The table lists 19 crystals of space group R3m that contain sulfur. For each one it gives the elastic constant C33, formation energy and mean nearest-neighbour distance. All values were calculated with PBEsol in VASP.

```
crystal	C33 (GPa)	formation energy (eV/atom)	mean nearest-neighbour distance (Å)
Li3TaSe3S	14.98	-1.02	2.3930
Mg4HgS5	87.26	-1.16	2.4558
TlCdSbS	73.61	-0.11	2.6723
InCdPS	110.42	-0.40	2.5225
ZnCd3SeS3	102.07	-0.63	2.4242
Zn4CdS5	139.68	-0.76	2.3359
MgHg3Se2S2	83.36	-0.46	2.5651
Zn3CdSe2S2	120.76	-0.68	2.3818
ZnAlPS	155.24	-0.70	2.3149
GePbSeS	67.79	-0.37	2.7798
Zn2Cd2TeS3	113.90	-0.55	2.4268
NiS	248.72	-0.47	2.2118
Hg2SeS	87.39	-0.18	2.5751
Zn2HgS3	136.22	-0.57	2.3540
AlCdPS	140.49	-0.61	2.3646
Cd5Se4S	85.95	-0.57	2.6016
ScCdSbS	83.95	-0.55	2.5741
MgCd3Te2S2	78.20	-0.59	2.5948
Cd3HgSe3S	82.54	-0.47	2.5796
```

- Crystals with a larger mean nearest-neighbour distance tend to have a lower elastic constant C33.
- Compare Hg2SeS (mean nearest-neighbour distance 2.5751 Å, elastic constant C33 87.39 GPa) with Li3TaSe3S (mean nearest-neighbour distance 2.3930 Å, elastic constant C33 14.98 GPa). Hg2SeS has the larger mean nearest-neighbour distance, yet the higher elastic constant C33.
- NiS has the highest elastic constant C33 in the table, with 248.72 GPa. Li3TaSe3S has the lowest elastic constant C33, with 14.98 GPa.
- Li3TaSe3S and Zn3CdSe2S2 have almost the same mean nearest-neighbour distance, 2.3930 Å and 2.3818 Å. Their elastic constant C33 differs clearly: 14.98 GPa for Li3TaSe3S, 120.76 GPa for Zn3CdSe2S2.